Crystals that contain aluminium: density and Debye temperature

We calculated the density and Debye temperature of 11 crystals that contain aluminium with r2SCAN+rVV10, using the unnamed plane-wave code. The results are summarized in the table.

| crystal | density (g/cm³) | elastic Debye temperature (K) |
|---|---|---|
| Al2O3 (R-3) | 3.813 | 974.0 |
| Sc3AlN4 (Pmmm) | 4.259 | 945.5 |
| MgHfAl2O6 (P4/mmm) | 6.240 | 723.6 |
| Al2Ga3InN6 (P31m) | 5.530 | 644.6 |
| AlGaCu2O4 (P-3m1) | 5.799 | 556.6 |
| AlNi (CsCl type) | 6.103 | 547.2 |
| GaAlP2 (P-4m2) | 3.247 | 494.6 |
| TaAlPb2O6 (Fm-3m) | 9.964 | 468.6 |
| Mg3Al (Cu3Au type) | 2.014 | 447.5 |
| Al3As2P (Imm2) | 3.304 | 444.8 |
| GaAlSb2 (P-4m2) | 4.898 | 281.5 |

No clear trend links the density to the Debye temperature in the data shown. Of all entries, GaAlSb2 shows the lowest Debye temperature, 281.5 K, while Al2O3 shows the highest, 974.0 K.